The following table contains calculated values of the substitution energy and distance to the site's neighbours for 11 point defects in crystals that contain magnesium. The calculations were carried out in VASP 6.6.1 with LDA.

| crystal | crystal structure | defect | substitution energy (eV) | mean distance to neighbours (Å) |
|---|---|---|---|---|
| Mg2PtO4 | Imma | Ag-doped, cell of 28 atoms | 6.1 | 2.1274 |
| MgAg2 | Immm | Li-doped, cell of 27 atoms | 0.1 | 2.8332 |
| Mg7ZnO8 | Cmmm | N-doped, cell of 32 atoms | 6.3 | 2.0755 |
| Mg3SeS2 | P-3m1 | Te-doped, cell of 24 atoms | 1.4 | 2.7644 |
| MgAl2InSi2 | Pmn2_1 | Sn-doped, cell of 24 atoms | 0.2 | 2.9157 |
| MgZn2S3 | P3m1 | Sn-doped, +1% biaxial strain in the (0001) plane, cell of 24 atoms | 2.0 | 2.7016 |
| Mg2PtSi | P6_3/mmc | Ni-doped, cell of 32 atoms | 1.4 | 2.3498 |
| Mg2AlGa3O8 | Imm2 | Si-doped, cell of 28 atoms | 0.0 | 1.8241 |
| Mg2SiGeN4 | Pc | O-doped, cell of 32 atoms | -0.9 | 2.0245 |
| Mg2TiGeO6 | R3 | Hf-doped, cell of 40 atoms | -0.9 | 2.0558 |
| Mg2NbAlO6 | R3 | Si-doped, cell of 40 atoms | 2.2 | 1.8177 |

In this set, the distance to the site's neighbours is largest for Sn-doped MgAl2InSi2 and smallest for Si-doped Mg2NbAlO6, with values of 2.9157 Å and 1.8177 Å. In this set of crystals, the distance to the site's neighbours shows no clear dependence on the substitution energy. For the 5 crystals that contain oxygen, the mean distance to the site's neighbours is 1.9801 Å. For the remaining crystals it is 2.5982 Å.